### Values of mean nearest-neighbour distance, minimum direct gap and effective hole mass for crystals that contain silicon

The following 8 crystals that contain silicon are shown with mean nearest-neighbour distance, minimum direct gap and effective hole mass. The calculations used PBE and were run in GPAW.

| crystal | structure | mean nearest-neighbour distance (Å) | minimum direct gap (eV) | hole mass (mₑ) |
|---|---|---|---|---|
| Ti3Si3N8 | P-6 | 1.8033 | 2.12 | 1.8 |
| TiNiSi | half-Heusler | 2.4151 | 1.32 | 1.1 |
| HfSi2GeN4O2 | P1 | 1.7506 | 3.76 | 1.6 |
| ZnSiN2 | Pna2_1 | 1.8313 | 3.45 | 1.2 |
| Si3Sn | P3 | 2.4309 | 0.41 | 0.2 |
| Si3Ge7 | Cm | 2.4353 | 0.57 | 0.1 |
| ZnSiAs2 | I-42d | 2.4163 | 0.88 | 0.1 |
| TiSi2C3 | I-4m2 | 1.9296 | 0.86 | 0.7 |

Of these crystals, Si3Ge7 has the largest mean nearest-neighbour distance, at 2.4353 Å. HfSi2GeN4O2 has the smallest mean nearest-neighbour distance, at 1.7506 Å. Crystals with a larger mean nearest-neighbour distance mostly have a smaller effective hole mass. One exception is Ti3Si3N8 against HfSi2GeN4O2. Ti3Si3N8 has the larger mean nearest-neighbour distance (1.8033 Å against 1.7506 Å), but its effective hole mass is larger: 1.8 mₑ against 1.6 mₑ. For mean nearest-neighbour distance, TiNiSi and ZnSiAs2 are close, at 2.4151 Å and 2.4163 Å. For effective hole mass they are far apart, at 1.1 mₑ and 0.1 mₑ.